The table below lists 13 crystals of two elements with their density of states near the Fermi level and mean nearest-neighbour distance. All values were calculated with optB88-vdW in SIESTA.

| crystal | DOS within 0.2 eV of the Fermi level (states/eV per atom) | mean nearest-neighbour distance (Å) |
|---|---|---|
| SiC (P3m1) | 0.17 | 1.8155 |
| RuO2 (rutile) | 0.55 | 1.9564 |
| ZrH2 (I4/mmm) | 0.22 | 2.0856 |
| Rh2B (Pnnm) | 0.96 | 2.1154 |
| Ag2B (Pnnm) | 0.42 | 2.2641 |
| TaC (WC type) | 0.83 | 2.2772 |
| CuCl2 (R-3m) | 1.14 | 2.4580 |
| LiZn (Fd-3m) | 0.31 | 2.6426 |
| NbGa3 (I4/mmm) | 0.17 | 2.7162 |
| GaSn (I-4m2) | 0.57 | 2.9239 |
| PtPb (P6/mmm) | 0.76 | 2.9426 |
| Ag3Sn (Pmmn) | 0.27 | 2.9735 |
| SnSb (I-4m2) | 0.55 | 3.1675 |

In this table there is no clear relation between density of states near the Fermi level and mean nearest-neighbour distance.